The table below lists the density, elastic constant C11 and bulk modulus of 7 crystals that contain lanthanum, calculated with rev-vdW-DF2 in CP2K. Unlike the other columns, the mean atomic mass comes from the formula alone and not from the calculations.

| crystal | structure | density (g/cm³) | mean atomic mass (u) | C11 (GPa) | bulk modulus (GPa) |
|---|---|---|---|---|---|
| LaPd3 | Cu3Au type | 10.09 | 114.54 | 171 | 116.44 |
| LaPb3 | Cu3Au type | 10.07 | 190.13 | 62 | 46.54 |
| LaIn3 | Cu3Au type | 7.34 | 120.84 | 87 | 52.27 |
| LaSn3 | Cu3Au type | 7.09 | 123.76 | 72 | 52.41 |
| LaZn | CsCl type | 6.38 | 102.14 | 73 | 49.13 |
| La4Se3S | Pm-3m | 6.18 | 103.08 | 193 | 76.39 |
| LaH2 | fluorite | 5.21 | 46.98 | 96 | 69.96 |

On the whole, the elastic constant C11 follows the bulk modulus. Where the bulk modulus is higher, the elastic constant C11 is usually higher too. Among the crystals that break the pattern are LaPd3 and La4Se3S, where a higher bulk modulus for LaPd3 (116.44 GPa against 76.39 GPa) goes with a lower elastic constant C11 (171 GPa against 193 GPa).